Calculated elastic constant C13, maximum zone-centre phonon frequency without LO shift and elastic constant C33 of crystals that contain aluminium

This table collects the elastic constant C13, maximum zone-centre phonon frequency without LO shift and elastic constant C33 of 7 crystals that contain aluminium. The values come from PET-OMat-S calculations carried out in UPET. The mean atomic mass is not a computed result. It follows from the chemical formula.

| crystal | structure | mean atomic mass (u) | C13 (GPa) | max. phonon at Γ, no LO shift (cm⁻¹) | C33 (GPa) |
|---|---|---|---|---|---|
| AlInB2N4 | P3m1 | 27.43 | 97.53 | 1231 | 599.12 |
| Al2GaSbN4 | P3m1 | 37.68 | 31.66 | 716 | 190.63 |
| Ti2Al9W | P4/mmm | 43.53 | 86.06 | 337 | 157.91 |
| Al3Co2Ag | P4/mmm | 51.11 | 102.16 | 353 | 152.76 |
| Zr10Al7 | P-31m | 64.77 | 60.03 | 296 | 105.79 |
| Al3BiSbAs | P3m1 | 81.10 | 24.15 | 342 | 102.41 |
| Zn5AlAgSn | R3m | 72.56 | 41.71 | 209 | 80.19 |

AlInB2N4 shows the highest elastic constant C33 of the set, 599.12 GPa, and Zn5AlAgSn the lowest, 80.19 GPa. A higher mean atomic mass generally goes with a lower elastic constant C33. An exception is Al3BiSbAs. With a higher mean atomic mass than Zn5AlAgSn (81.10 u and 72.56 u), it has the higher elastic constant C33 (102.41 GPa and 80.19 GPa).

These calculations leave open whether every crystal listed can be made. Some are known only on paper.